In this example, 9 point defects in crystals that contain oxygen are compared. Their gap between filled and empty levels and maximum atomic spin moment were calculated with PBE+D3(BJ), using Quantum ESPRESSO 7.5. Before these calculations, the crystal structures had been relaxed with PBE.

| crystal | crystal structure | defect | gap between filled and empty levels (eV) | max. spin moment of an atom (μB) |
|---|---|---|---|---|
| GaInO3 | R3c | Ga vacancy, cell of 39 atoms | 0.000 | 0.374 |
| SiO2 | P6_322 | Si vacancy, cell of 35 atoms | 0.167 | 0.723 |
| Li3PO4 | Pmn2_1 | Li vacancy (site 1 of 2), cell of 31 atoms | 0.000 | 0.105 |
| Mg6ZnO7 | R-3m | 4.76% N | 0.000 | 0.577 |
| ZnBeO2 | P3m1 | Cu-doped, cell of 36 atoms | 0.183 | 0.532 |
| SiGeO4 | I-4 | Sb-doped, cell of 30 atoms | 0.216 | 0.125 |
| RbLi6BiO6 | R-3m | Li vacancy, cell of 27 atoms | 0.000 | 0.115 |
| Mg5ZnO6 | P2/m | Mg vacancy (site 2 of 3), cell of 23 atoms | 0.000 | 0.242 |
| SrCu2O2 | I4_1/amd | 12.5% F | 0.000 | 0.126 |

The gap between filled and empty levels does not follow the maximum atomic spin moment in any clear way for the crystals listed here. The maximum atomic spin moment of Sb-doped SiGeO4 (0.125 μB) is close to that of SrCu2O2 with 12.5% F (0.126 μB). Their gap between filled and empty levels, however, differs clearly, with 0.216 eV for Sb-doped SiGeO4 against 0.000 eV for SrCu2O2 with 12.5% F. The smallest maximum atomic spin moment in this set, 0.105 μB, belongs to the Li vacancy in Li3PO4, and the largest maximum atomic spin moment, 0.723 μB, belongs to the Si vacancy in SiO2.